Point defects in crystals that contain yttrium and their calculated defect formation energy, gap between filled and empty levels and maximum atomic spin moment

Calculated defect formation energy, gap between filled and empty levels and maximum atomic spin moment for 12 point defects in crystals that contain yttrium are given in the table. The calculations used PBEsol as implemented in the unnamed plane-wave code.

```
crystal    crystal structure                                             defect  defect formation energy (eV)  gap between filled and empty levels (eV)  max. spin moment of an atom (μB)
Cs2YAgBr6              Fm-3m                  Cs interstitial, cell of 31 atoms                          1.55                                     0.000                               0.1
YTaSi2O8               I-4m2  Ta-on-Si antisite (site 2 of 2), cell of 36 atoms                          2.74                                     0.039                               0.1
YSc2InO6                  R3                  Sc interstitial, cell of 41 atoms                          1.26                                     0.271                               0.1
YNbO4                   P2/c                   Y interstitial, cell of 25 atoms                          2.66                                     0.101                               0.2
YScSiO5                   C2                   Y interstitial, cell of 33 atoms                          3.99                                     0.000                               0.3
LaYNb2O8                  C2         Nb vacancy (site 2 of 2), cell of 23 atoms                         12.67                                     0.566                               0.3
Y2CN2O2             P6_3/mmc                        C vacancy, cell of 41 atoms                          3.48                                     0.943                               0.4
Y2Sc4O9                   R3          Y vacancy (7-fold site), cell of 59 atoms                         12.65                                     0.000                               0.4
YAlO3                   Imma                        Y vacancy, cell of 39 atoms                         12.86                                     0.000                               0.4
PaYO4               I4_1/amd                       Pa vacancy, cell of 23 atoms                         20.79                                     0.000                               0.5
Y2TaNbO8                  C2          Y vacancy (site 1 of 2), cell of 23 atoms                         14.93                                     0.000                               0.5
Y2Mn2O7                Fd-3m                       Mn vacancy, cell of 43 atoms                          9.79                                     0.000                               2.4
```

The defect formation energy ranges from 1.26 eV for the Sc interstitial in YSc2InO6 to 20.79 eV for the Pa vacancy in PaYO4. Crystals with a higher defect formation energy tend to have a larger maximum atomic spin moment as well, although the trend is not strict. This does not hold for the Y vacancy in YAlO3 and the Mn vacancy in Y2Mn2O7. Although the defect formation energy of the Y vacancy in YAlO3 is higher (12.86 eV compared with 9.79 eV), its maximum atomic spin moment is smaller (0.4 μB compared with 2.4 μB). These are neutral defects. Their energies correspond to atoms being exchanged with the pure elements.